Density and elastic constant C12 for crystals of three elements

The table lists 10 crystals of three elements. For each, it gives the density and elastic constant C12. The values were calculated with PBEsol in VASP.

```
crystal,structure,density (g/cm³),C12 (GPa)
InPS4,I-4,3.18,4.8
NaLiH2,P4/mmm,1.20,8.0
MgNi3Si,Pm-3m,5.20,23.9
KTaS3,cubic perovskite,4.72,39.6
NbFeAs,half-Heusler,8.31,135.2
AlNi2Ag,Heusler,8.29,174.7
CoRu2Sn,Heusler,11.05,186.3
V2ReW,Heusler,14.14,187.3
IrMoSi,half-Heusler,10.74,202.2
AlPt5P,P4/mmm,16.60,236.5
```

A higher elastic constant C12 generally went with a higher density. This was a tendency, not a strict rule. Compare NaLiH2 with InPS4. The elastic constant C12 of NaLiH2 was 8.0 GPa, that of InPS4 was 4.8 GPa. The density came to 1.20 g/cm³ and 3.18 g/cm³. So the density of NaLiH2 was lower, against the tendency. AlPt5P had the highest density in the table, 16.60 g/cm³. NaLiH2 had the lowest, 1.20 g/cm³.